## Density and Debye temperature across crystals of three elements

The following table covers 14 crystals of three elements and gives their density and Debye temperature as calculated with PET-OMat-S in UPET 0.3.1.

```
crystal	structure	density (g/cm³)	elastic Debye temperature (K)
Nb2MnCo3	P6_3/mmc	8.98	472
K3SeF	Pm-3m	2.58	256
Cs4Sb3As3	Cm	3.98	104
ZnHgS2	Cm	5.88	228
Al3Fe2Ni	P-3m1	5.91	629
ZrMoSi	Fmmm	7.20	475
MgHgTe2	I-42d	5.59	151
AlB3As4	P-43m	4.55	526
Pt2Bi3P	P2_1	12.19	168
PdRuSi4	R-3m	5.65	238
Fe5CoNi4	C2/m	8.48	434
Co2NiIr	P3m1	12.69	413
ZrVN2	P3m1	6.72	634
AlFe2Co3	P-3m1	7.54	518
```

We see no clear trend linking the density to the Debye temperature in these data.